Table of change in volume per atom and distance to the site's neighbours for point defects in crystals that contain indium

Listed below are 8 point defects in crystals that contain indium with their change in volume per atom and distance to the site's neighbours. These are calculated values, obtained with SevenNet-0 in SevenNet 0.13.0.

```json
[
  {"crystal": "AlGaIn2N4", "crystal structure": "Pm", "defect": "Pb-doped, cell of 32 atoms", "change in volume (%)": 3.2, "mean distance to neighbours (Å)": 2.250},
  {"crystal": "In2O3", "crystal structure": "R-3c", "defect": "Ce-doped, cell of 30 atoms", "change in volume (%)": 2.1, "mean distance to neighbours (Å)": 2.317},
  {"crystal": "In3AsP2", "crystal structure": "I-4m2", "defect": "Te-doped, cell of 30 atoms", "change in volume (%)": 1.9, "mean distance to neighbours (Å)": 2.881},
  {"crystal": "YScIn2N4", "crystal structure": "Pm", "defect": "12.5% C", "change in volume (%)": 0.5, "mean distance to neighbours (Å)": 2.358},
  {"crystal": "Sc2InN3", "crystal structure": "I4/mmm", "defect": "O-doped, cell of 30 atoms", "change in volume (%)": -0.2, "mean distance to neighbours (Å)": 2.322},
  {"crystal": "InAs", "crystal structure": "wurtzite", "defect": "O-doped, cell of 36 atoms", "change in volume (%)": -1.7, "mean distance to neighbours (Å)": 2.307},
  {"crystal": "Al3InNi4", "crystal structure": "Im-3m", "defect": "Ga-doped, cell of 32 atoms", "change in volume (%)": -1.9, "mean distance to neighbours (Å)": 2.460},
  {"crystal": "Ga2InAs3", "crystal structure": "Pmm2", "defect": "16.7% C", "change in volume (%)": -9.9, "mean distance to neighbours (Å)": 2.112}
]
```

As far as this table shows, the distance to the site's neighbours gives no clear indication of the change in volume per atom. Taking separately the 3 crystals that contain arsenic, I find a mean change in volume per atom of -3.2 %, compared with 0.7 % for the other crystals. In the table, Pb-doped AlGaIn2N4 has the largest change in volume per atom and Ga2InAs3 with 16.7% C the smallest change in volume per atom, with values of 3.2 % and -9.9 % respectively.